## Calculated maximum atomic spin moment, work function and density of states near the Fermi level for films that contain nickel

We calculated maximum atomic spin moment, work function and density of states near the Fermi level for 12 films that contain nickel with WC in SIESTA, and the results are collected in the table below. We did not relax the structures in this step. That had already been done with PBEsol.

| crystal | crystal structure | film | max. spin moment of an atom (μB) | work function (eV) | DOS within 0.2 eV of the Fermi level (states/eV per atom) |
|---|---|---|---|---|---|
| NiPt2(0001) | CdI2 type | 12.9 Å | 0.92 | 5.474 | 1.50 |
| NiPt(110) | P4/mmm | 3.8 Å | 0.84 | 5.423 | 1.55 |
| NiPd(001) | C2/m | 4.3 Å | 0.83 | 5.120 | 1.66 |
| MnNi3(111) | – | 8 Å, Ni at the surface | 3.69 | 4.802 | 1.13 |
| CoNi3B2(110) | Fmm2 | 7.2 Å | 1.05 | 4.670 | 0.89 |
| CoNi(110) | P4/mmm | 10.3 Å | 1.91 | 4.617 | 1.26 |
| Fe5Co4Ni(110) | P4/mmm | 4.0 Å | 2.96 | 4.573 | 0.75 |
| FeNi2(110) | I4/mmm | 3.5 Å | 3.05 | 4.570 | 1.10 |
| Fe3NiP2(100) | Pmn2_1 | 3.5 Å | 2.30 | 4.417 | 0.86 |
| MnGaNi2(100) | I4/mmm | 7.5 Å | 4.11 | 4.330 | 0.71 |
| Fe5CoNi4(110) | P2/m | 8.5 Å | 3.10 | 4.173 | 0.94 |
| FeCoNi(100) | I4mm | 6.1 Å | 3.01 | 3.993 | 0.98 |

Of all the crystals listed, MnGaNi2(100) has the largest maximum atomic spin moment (4.11 μB) and NiPd(001) the smallest (0.83 μB). Sorting by maximum atomic spin moment mostly sorts by work function in reverse: crystals with a larger maximum atomic spin moment generally show a smaller work function. MnNi3(111) and Fe3NiP2(100) are a case where it does not hold. MnNi3(111) has 3.69 μB for maximum atomic spin moment and Fe3NiP2(100) has 2.30 μB, yet the work function of MnNi3(111) is larger, at 4.802 eV against 4.417 eV.